The formation energy, mean nearest-neighbour distance and density of crystals of four elements

Using VASP and PBE, I worked out the formation energy, mean nearest-neighbour distance and density of 20 crystals of four elements. The results are gathered in the table.

| crystal | structure | formation energy (eV/atom) | mean nearest-neighbour distance (Å) | density (g/cm³) |
|---|---|---|---|---|
| GaInAsP | I2_12_12_1 | -0.29 | 2.48 | 4.82 |
| TiCo2Mo2Si3 | Cmcm | -0.57 | 2.34 | 6.93 |
| ZnGa4HgS8 | C2 | -0.62 | 2.34 | 4.26 |
| Fe3Co3AsP2 | Pm | -0.40 | 2.25 | 7.81 |
| HfWMoC2 | R3m | -0.23 | 2.16 | 12.56 |
| CsLaP2O7 | P4/mmm | -2.08 | 1.92 | 5.26 |
| HfSnS3O | Cm | -1.21 | 2.26 | 5.26 |
| Hf3Al2Pb3C2 | P-4m2 | 0.30 | 2.49 | 9.14 |
| Zr2V3C2N3 | I4mm | -0.90 | 2.07 | 6.33 |
| TiSiN2O | Cm | -1.71 | 1.73 | 2.99 |
| MnZnAl9W | P-6m2 | 0.00 | 2.64 | 4.70 |
| TaNbAs2O10 | Pmc2_1 | -2.00 | 1.76 | 4.25 |
| MgZrCu2O4 | P-6m2 | -1.71 | 2.07 | 5.08 |
| Zn2Hg2PbS5 | Imm2 | -0.41 | 2.47 | 5.90 |
| K2SnH6O6 | R-3 | -1.35 | 1.31 | 3.01 |
| FeCoNi9Pt | P4mm | -0.05 | 2.48 | 10.17 |
| HfW3Si3Ge | Pm | -0.10 | 2.55 | 11.97 |
| Zr2Ni2Si3Ge | Pm | -0.41 | 2.47 | 6.07 |
| Na2LiAg2F5 | Imm2 | -2.01 | 2.28 | 4.48 |
| ZnW6SiTe6 | P-6 | 0.19 | 2.84 | 9.71 |

I see a general tendency for the formation energy to be higher when the density is higher. It is a tendency, not a law. TiCo2Mo2Si3 and MnZnAl9W break the pattern. With 6.93 g/cm³, TiCo2Mo2Si3 has the higher density (against 4.70 g/cm³ for MnZnAl9W), while its formation energy of -0.57 eV/atom is lower than the 0.00 eV/atom of MnZnAl9W.